The table lists heat capacity at 300 K and minimum direct gap for 10 crystals of space group P-43m that contain selenium, all computed with PBEsol in VASP.

| crystal | isobaric heat capacity at 300 K (J/(K·mol of atoms)) | minimum direct gap (eV) |
|---|---|---|
| Cd4TeSe3 | 24.19 | 0.408 |
| ZnCd3Se4 | 24.03 | 0.615 |
| Cd4SeS3 | 23.42 | 0.841 |
| Zn4Te3Se | 24.11 | 1.022 |
| Zn4Se3S | 23.50 | 1.397 |
| NbCu3Se4 | 23.68 | 1.788 |
| Zn4SeS3 | 22.92 | 1.789 |
| Be4Te3Se | 20.52 | 1.809 |
| Mg4Te3Se | 23.41 | 2.046 |
| Be4SeS3 | 18.57 | 2.436 |

At 2.436 eV, the minimum direct gap of Be4SeS3 is the largest here. The minimum direct gap of Cd4TeSe3, 0.408 eV, is the smallest. A higher heat capacity at 300 K usually goes with a smaller minimum direct gap. An exception: NbCu3Se4 has a higher heat capacity at 300 K than Cd4SeS3 (23.68 J/(K·mol of atoms), 23.42 J/(K·mol of atoms)), and still its minimum direct gap is larger (1.788 eV, 0.841 eV). With almost equal heat capacity at 300 K (23.42 J/(K·mol of atoms) and 23.41 J/(K·mol of atoms)), Cd4SeS3 and Mg4Te3Se still differ clearly in minimum direct gap (0.841 eV and 2.046 eV). The 3 crystals that contain cadmium have a mean minimum direct gap of 0.621 eV, the others 1.755 eV.